Values of mean nearest-neighbour distance, density and formation energy for crystals that contain titanium

Calculations with r2SCAN in the unnamed code gave mean nearest-neighbour distance, density and formation energy for 11 crystals that contain titanium. The table collects the results.

\begin{tabular}{lrrrr}
\hline
crystal & structure & mean nearest-neighbour distance (Å) & density (g/cm³) & formation energy (eV/atom) \\
\hline
Zr2HfTiO8 & Cmm2 & 2.023 & 6.114 & -3.592 \\
TiFe2Sn & Heusler & 2.594 & 8.600 & -0.073 \\
TiTa & R-3m & 2.938 & 10.580 & 0.144 \\
TiNi6Si4 & P-6m2 & 2.280 & 6.596 & -0.592 \\
ZrHf2TiO8 & Pmm2 & 2.020 & 7.967 & -3.572 \\
TiIrSi2 & Pmmm & 2.610 & 9.040 & -0.526 \\
Zr3Ti2NbN6 & C2/m & 2.194 & 6.832 & -1.758 \\
HfTi7Si8 & Pm & 2.488 & 5.096 & -0.803 \\
Ti3NbN4 & P4/mmm & 2.108 & 6.176 & -1.734 \\
HfTiNb2Si8 & Cm & 2.510 & 5.850 & -0.469 \\
Ti2Pd & P4/nmm & 2.680 & 6.886 & -0.333 \\
\hline
\end{tabular}

The table shows a tendency. As the formation energy grows, the mean nearest-neighbour distance mostly grows as well. The tendency fails for TiFe2Sn and TiIrSi2. The formation energy is -0.073 eV/atom for TiFe2Sn and -0.526 eV/atom for TiIrSi2. The mean nearest-neighbour distance is 2.594 Å for TiFe2Sn and 2.610 Å for TiIrSi2, so that of TiFe2Sn is smaller. The formation energy ranges from -3.592 eV/atom for Zr2HfTiO8 to 0.144 eV/atom for TiTa. The 3 crystals that contain zirconium have a mean formation energy of -2.974 eV/atom. For the others the mean is -0.548 eV/atom.